**Calculated density and mean nearest-neighbour distance for crystals of three elements**

For 19 crystals of three elements I calculated the density and mean nearest-neighbour distance with PET-OMat-S, using UPET. The results are in the table. Unlike the other columns, the mean atomic mass follows directly from the formula.

```
crystal       structure  mean atomic mass (u)  density (g/cm³)  mean nearest-neighbour distance (Å)
Mn2Co3Pt3          Pmm2                108.99           13.800                               2.5310
WMo2N3            P-3m1                 69.63           11.449                               2.1766
WMo2N3            P-6m2                 69.63           11.289                               2.1761
TmNiBi     half-Heusler                145.53           10.919                               2.7834
HfNb3N4            C2/m                 64.15            9.590                               2.2247
Lu2Ga8Cu         P4/mmm                 88.30            8.002                               2.7605
In4NiAg          P4/mmm                104.31            7.700                               2.7446
Ni6SiSe2           I4mm                 59.80            7.609                               2.3935
VMoC2             P-3m1                 42.73            7.144                               2.1433
Ti3Nb2Cu5          P3m1                 64.71            7.141                               2.6587
TaVO4              Cmmm                 49.31            7.097                               2.0029
Nb4C4N               Cm                 48.19            6.583                               2.1677
ZrMnC             I-4m2                 52.72            6.292                               2.0859
ZrNi7Si8           Cmmm                 45.42            6.196                               2.4245
Lu2Al8Co         P4/mmm                 56.79            5.401                               2.7292
Zn3SeS2           P-3m1                 56.54            5.347                               2.5814
Al3GaO6              R3                 24.67            4.514                               1.8864
Mg3ZnO4            R-3m                 25.29            4.292                               2.1308
Ca2BeN2          I4/mmm                 23.44            2.649                               1.9024
```

- I get the largest mean nearest-neighbour distance for TmNiBi, at 2.7834 Å, and the smallest mean nearest-neighbour distance for Al3GaO6, at 1.8864 Å.
- Sorting by mean nearest-neighbour distance roughly sorts by mean atomic mass too, since larger mean nearest-neighbour distances tend to come with higher mean atomic masses.
- An exception is Zn3SeS2: its mean nearest-neighbour distance is larger than that of WMo2N3 (P-6m2) (2.5814 Å against 2.1761 Å), yet its mean atomic mass is lower (56.54 u against 69.63 u).
- Likewise, Lu2Al8Co does not follow the trend when set against WMo2N3 (P-3m1): with 2.7292 Å its mean nearest-neighbour distance is larger than the 2.1766 Å of WMo2N3 (P-3m1), and still its mean atomic mass is lower (56.79 u vs. 69.63 u).